### Computed band gaps for a set of crystals that contain oxygen

Here we look at 12 crystals that contain oxygen. Their band gaps, as listed below, are results of calculations with mBJ, performed in VASP. These calculations start from crystal structures that had been relaxed with PBE. The mean atomic mass given in the table is not a result of the calculations. It follows directly from the chemical formula.

```
crystal     structure  mean atomic mass (u)  band gap (eV)
K2CdSe2O6        R-3m                  40.4          5.351
SnSe2O6          Pa-3                  41.4          4.284
CaTi2PbO6        P4mm                  43.9          2.750
Zr2HfTiO8        Pmm2                  44.7          3.240
HfTiO4             Pc                  48.4          3.762
LuAlO3             Cm                  50.0          5.631
HfAl2PbO6        Imm2                  53.6          4.199
Hf2GeSnO8       I-4m2                  56.4          4.849
Sr2HfSnO6        I4/m                  56.8          5.478
Ba2Zr3PbO9     P4/mmm                  60.0          4.175
Lu2O3            R-3c                  79.6          6.947
HfPbO3           P4mm                  86.7          3.311
```

We find no clear connection between band gap and mean atomic mass among these crystals. The band gap ranges from 2.750 eV for CaTi2PbO6 to 6.947 eV for Lu2O3. Averaged over the 3 crystals that contain titanium, the band gap comes to 3.251 eV, compared with 4.914 eV for the others.